Calculated mean nearest-neighbour distance, formation energy and bulk modulus of crystals that contain antimony

The table below lists the mean nearest-neighbour distance, formation energy and bulk modulus of 9 crystals that contain antimony, all calculated with PBE in VASP.

| crystal | structure | mean nearest-neighbour distance (Å) | formation energy (eV/atom) | bulk modulus (GPa) |
|---|---|---|---|---|
| Al4Sb3As | P3m1 | 2.61 | −0.2124 | 52.25 |
| Ga4SbAs2P | P-42m | 2.48 | −0.2808 | 58.30 |
| Al3SbP2 | Imm2 | 2.43 | −0.4308 | 69.14 |
| Al3InSbAs3 | R3m | 2.55 | −0.3227 | 57.36 |
| Li2PtSb | F-43m | 2.75 | −0.6788 | 79.87 |
| AlGa2InSb4 | Pmm2 | 2.72 | −0.1402 | 43.40 |
| Zr4Co4BiSb3 | P-43m | 2.64 | −0.6794 | 131.49 |
| Ga4SbP3 | P-43m | 2.44 | −0.2940 | 65.46 |
| Ga5Sb2As2P | Imm2 | 2.49 | −0.2557 | 55.20 |

The bulk modulus ranges from 43.40 GPa for AlGa2InSb4 up to 131.49 GPa for Zr4Co4BiSb3. If you sort by formation energy, you will see the bulk modulus fall as the formation energy rises for most of the crystals, though not for every one. For Ga4SbAs2P and Al3InSbAs3 the rule breaks down. The formation energy is −0.2808 eV/atom for Ga4SbAs2P and −0.3227 eV/atom for Al3InSbAs3, while the bulk modulus is 58.30 GPa for Ga4SbAs2P and 57.36 GPa for Al3InSbAs3, so the bulk modulus of Ga4SbAs2P is higher. Although Li2PtSb and Zr4Co4BiSb3 are close in formation energy (−0.6788 eV/atom and −0.6794 eV/atom), they are well apart in bulk modulus (79.87 GPa and 131.49 GPa). For the 4 entries that contain aluminium, the mean bulk modulus comes to 55.54 GPa. For all other entries it is 78.06 GPa.